Table of effective electron mass and mean nearest-neighbour distance, crystals that contain carbon

This table holds calculated effective electron mass and mean nearest-neighbour distance for 7 crystals that contain carbon. The method was PBEsol, and the program was Quantum ESPRESSO 7.5.

| crystal | electron mass (mₑ) | mean nearest-neighbour distance (Å) |
|---|---|---|
| SiCO4 (P1) | 0.622 | 1.444 |
| CaCN2 (R-3m) | 0.604 | 1.536 |
| AlC2N (P222_1) | 0.547 | 1.673 |
| Si4PbC5 (I-4) | 0.345 | 1.921 |
| Al5Ga5C6N2 (P3m1) | 0.367 | 1.946 |
| ZrC (P6_3mc) | 0.347 | 2.170 |
| SnC (P6_3mc) | 0.090 | 2.181 |

The mean nearest-neighbour distance spans from 1.444 Å for SiCO4 to 2.181 Å for SnC. A larger effective electron mass usually goes with a smaller mean nearest-neighbour distance in this table. Al5Ga5C6N2 goes against this. Its effective electron mass is larger than that of Si4PbC5 (0.367 mₑ against 0.345 mₑ). Yet its mean nearest-neighbour distance is larger (1.946 Å against 1.921 Å).